### The ionisation energy, electron affinity and band gap of films that contain caesium

This table gives the ionisation energy, electron affinity and band gap for 14 films that contain caesium. The values come from calculations with PBE0@PBE, done in GPAW. The crystal structures had been relaxed with PBEsol before these calculations.

```
crystal,crystal structure,film,ionisation energy (eV),electron affinity (eV),band gap (eV)
Cs2Te(010),Pnma,8.6 Å,4.02,1.205,2.8
Cs2S3(100),Cmc2_1,11.4 Å,5.32,2.022,3.3
CsGaSe3(010),P2_1/c,6.4 Å,5.35,1.583,3.8
CsBSe3(001),P2_1/c,8.9 Å,5.59,2.152,3.4
Cs3I2Br(100),Cmmm,15.7 Å,5.87,0.820,5.0
CsI(110),CsCl type,9.6 Å,5.98,0.931,5.1
CsReN2F2(001),C2/c,12.2 Å,6.08,2.893,3.2
CsCSN(100),Pnma,7.9 Å,6.55,0.748,5.8
CsI3(010),Pnma,10.2 Å,6.65,3.284,3.4
CsK3Tl2Br6(11-20),–,"7 Å, Tl at the surface",6.78,1.673,5.1
CsRb2K3Br6(11-20),–,"7 Å, Rb at the surface",6.92,1.181,5.7
CsK3Na2Br6(11-20),–,"7 Å, Na at the surface",7.30,1.580,5.7
Cs2PtBr6(110),Fm-3m,11.3 Å,7.56,4.451,3.1
CsMgCl3(10-10),P6_3/mmc,12.5 Å,7.64,0.479,7.2
```

Most crystals with a larger band gap have a smaller electron affinity. The rule is not strict. CsBSe3(001) does not fit the pattern when set beside Cs2Te(010). Its band gap is larger (3.4 eV against 2.8 eV). Its electron affinity is larger (2.152 eV against 1.205 eV). The band gap of CsMgCl3(10-10) is 7.2 eV, the largest in the table. The band gap of Cs2Te(010) is 2.8 eV, the smallest.